Maximum zone-centre phonon frequency without LO shift, elastic constant C11 and elastic constant C33 of crystals of space group I4/mmm that contain arsenic

The following table brings together 7 crystals of space group I4/mmm that contain arsenic, with maximum zone-centre phonon frequency without LO shift, elastic constant C11 and elastic constant C33 for each, as calculated with MACE-MPA-0 in the program MACE.

```
crystal      max. phonon at Γ, no LO shift (cm⁻¹)  C11 (GPa)  C33 (GPa)
Cs5Sr2As3                                     122       31.6       31.1
Rb5Sr2As3                                     125       31.7       26.8
Sr4As2O                                       313      101.2       81.7
AsP4                                          347      141.8      195.0
As2SeO2                                       472      148.5      116.4
Sr2Mg3As2O2                                   496      147.3       99.5
Sc2Ga2As3N                                    503      171.3      168.5
```

Broadly speaking, a higher elastic constant C11 goes hand in hand with a higher maximum zone-centre phonon frequency without LO shift in this table. The trend does not always hold. As2SeO2 has a higher elastic constant C11 than Sr2Mg3As2O2 (148.5 GPa against 147.3 GPa), yet its maximum zone-centre phonon frequency without LO shift is lower: 472 cm⁻¹ compared with 496 cm⁻¹. Among the 4 entries that contain strontium, the mean maximum zone-centre phonon frequency without LO shift is 264 cm⁻¹, while for the others it is 441 cm⁻¹.